Table of densities of states near the Fermi level: crystals that contain palladium

The table gives densities of states near the Fermi level for 19 crystals that contain palladium, calculated with PBE in FLEUR. Mean atomic mass is not a calculated result. It follows from the formula.

```
crystal	structure	mean atomic mass (u)	DOS within 0.2 eV of the Fermi level (states/eV per atom)
CaPd5	P6/mmm	95.4	0.935
Ni2Pd2SiGe3	Pm	72.0	0.325
Ni3Ag2PdSn2	Pm	92.0	0.597
PdMoSi	half-Heusler	76.8	0.744
PdPtSi2	Pmc2_1	89.4	0.249
PdIr4	C2/m	175.1	1.159
CoPdRu2Si2	P-6m2	70.6	1.065
Ni2PdIrSi4	Pm	66.0	0.258
CoNi2Pd	P4/mmm	70.7	1.172
NiPdGe	P4/nmm	79.2	0.178
PdPt5	P-6m2	180.3	1.897
PdPtGe2	Pmn2_1	111.7	0.278
CdPd	CsCl type	109.4	0.418
Pd2Pt2Si3Ge	Pm	95.0	0.288
InPd	CsCl type	110.6	0.385
CaPd	CsCl type	73.2	0.406
PdPtIr2Si4	Pm	99.8	0.153
ZnCd2Ag4Pd	R-3m	103.5	0.285
Al4CuPd	P4/mmm	46.3	0.346
```

There is no clear relation between the mean atomic mass and the density of states near the Fermi level in this table. PdPt5 has the highest density of states near the Fermi level in the table, at 1.897 states/eV per atom, and PdPtIr2Si4 the lowest, at 0.153 states/eV per atom.